### Table of outward shift of the neighbours and maximum shift of a host atom: gallium vacancies in crystals that contain nitrogen

The outward shift of the neighbours and maximum shift of a host atom below were calculated for 15 gallium vacancies in crystals that contain nitrogen with PET-OMat-S+D3(BJ), using UPET.

| crystal | crystal structure | defect | mean outward shift of neighbours (Å) | max. shift of a host atom (Å) |
|---|---|---|---|---|
| GaBPN | P-6m2 | Ga vacancy, cell of 35 atoms | 0.018 | 0.140 |
| Sc2GaN3 | P-3m1 | Ga vacancy, cell of 23 atoms | 0.096 | 0.096 |
| YGa9In2N12 | P1 | Ga vacancy (site 4 of 9), cell of 23 atoms | 0.115 | 0.275 |
| Sc3Ga2InN6 | P3m1 | Ga vacancy (site 1 of 2), cell of 47 atoms | 0.116 | 0.142 |
| GaAl3N4 | P-43m | Ga vacancy, cell of 31 atoms | 0.131 | 0.131 |
| GaAlN2 | P-4m2 | Ga vacancy, cell of 31 atoms | 0.148 | 0.148 |
| GaN | wurtzite | Ga vacancy, cell of 35 atoms | 0.161 | 0.166 |
| Ga3AlN4 | Cm | Ga vacancy (site 3 of 6), cell of 31 atoms | 0.175 | 0.194 |
| Al2Ga3In3N8 | Cm | Ga vacancy (site 2 of 3), cell of 31 atoms | 0.192 | 0.263 |
| AlGaInN3 | P3m1 | Ga vacancy, −1.5% biaxial strain in the (0001) plane, cell of 23 atoms | 0.205 | 0.213 |
| GaInN2 | Pmc2_1 | Ga vacancy, cell of 31 atoms | 0.240 | 0.296 |
| AlGa3In4N8 | P-4 | Ga vacancy (site 2 of 2), cell of 31 atoms | 0.290 | 0.291 |
| Ga5In3N8 | P3m1 | Ga vacancy (site 1 of 5), cell of 47 atoms | 0.299 | 0.347 |
| AlGaIn2N4 | I-42m | Ga vacancy, cell of 31 atoms | 0.333 | 0.333 |
| GaIn2N3 | P3m1 | Ga vacancy (site 1 of 2), cell of 35 atoms | 0.470 | 0.620 |

Of all entries, the Ga vacancy in GaIn2N3 has the largest outward shift of the neighbours (0.470 Å) and the Ga vacancy in GaBPN the smallest (0.018 Å). By and large, the crystals with the larger maximum shift of a host atom are also those with the larger outward shift of the neighbours.

Against this tendency, the maximum shift of a host atom of the Ga vacancy in YGa9In2N12 exceeds that of the Ga vacancy in GaN (0.275 Å against 0.166 Å), while its outward shift of the neighbours is smaller: 0.115 Å against 0.161 Å. Averaged over the 9 crystals that contain indium, the outward shift of the neighbours is 0.251 Å. Over the remaining crystals it is 0.121 Å.